Below are 16 crystals that contain iron. For each, the table gives maximum atomic spin moment, density of states near the Fermi level and degree of spin polarisation near the Fermi level as calculated with PBEsol in GPAW. The calculations use structures relaxed beforehand with PBE.

| crystal | structure | max. spin moment of an atom (μB) | DOS within 0.2 eV of the Fermi level (states/eV per atom) | degree of spin polarisation (%) |
|---|---|---|---|---|
| ScFe2RuO6 | R3 | 3.6 | 0.42 | 81 |
| Fe2Co7Pt | P3m1 | 2.5 | 1.06 | 65 |
| FeO | P4_2/mmc | 2.1 | 0.96 | 65 |
| FeCo2Ni4Pt | P4mm | 2.8 | 0.99 | 61 |
| Fe3Ni2Pt | P4/mmm | 2.7 | 0.71 | 51 |
| YFeCu | Imma | 1.8 | 1.19 | 51 |
| In2Fe3 | R-3m | 2.2 | 0.97 | 51 |
| Mn3FeP4 | Pm | 1.5 | 0.65 | 50 |
| YZrFe2Co2 | Imm2 | 2.0 | 0.93 | 43 |
| Mn3FeSi4 | R3 | 0.8 | 0.76 | 43 |
| Mn2CdFe4Pb | R-3m | 2.6 | 1.23 | 41 |
| MnFeNi2 | Pmmm | 3.1 | 0.96 | 38 |
| MnFePt2 | Pmmm | 3.5 | 0.90 | 38 |
| InFeO3 | P6_3/mmc | 3.7 | 0.53 | 32 |
| FeCoSiGe | P4mm | 0.4 | 0.58 | 14 |
| Fe3Si | Fm-3m | 2.5 | 0.79 | 7 |

Density of states near the Fermi level says little about degree of spin polarisation near the Fermi level in this set. No clear pattern shows.

These calculations do not show whether all of these crystals can be made. Some exist only on paper.